Crystals that contain cadmium compared by density and minimum direct gap

Here we compare 8 crystals that contain cadmium. For each one the table gives the density and minimum direct gap. The values come from PBE+D3(BJ) calculations in VASP 6.6.1.

| crystal | structure | density (g/cm³) | minimum direct gap (eV) |
|---|---|---|---|
| CaCdCl4 | C2/m | 3.12 | 3.79 |
| MgCdH4O4 | C2/m | 3.79 | 2.96 |
| BeCdSeS | P3m1 | 4.71 | 0.98 |
| Cd8Se3S5 | P3m1 | 5.10 | 0.65 |
| ZnCdSe2 | R3m | 5.45 | 0.69 |
| MgCdSn2O4 | Pm | 5.50 | 1.18 |
| CdI2 | R3m | 5.72 | 2.37 |
| CdPtF6 | R-3m | 5.79 | 2.39 |

The density neither rises nor falls in any clear way with the minimum direct gap here. The density of CdPtF6 is 5.79 g/cm³. This is the highest value here. The lowest value belongs to CaCdCl4, at 3.12 g/cm³.

These calculations do not show whether all of these crystals can be made. Some of them exist only on paper.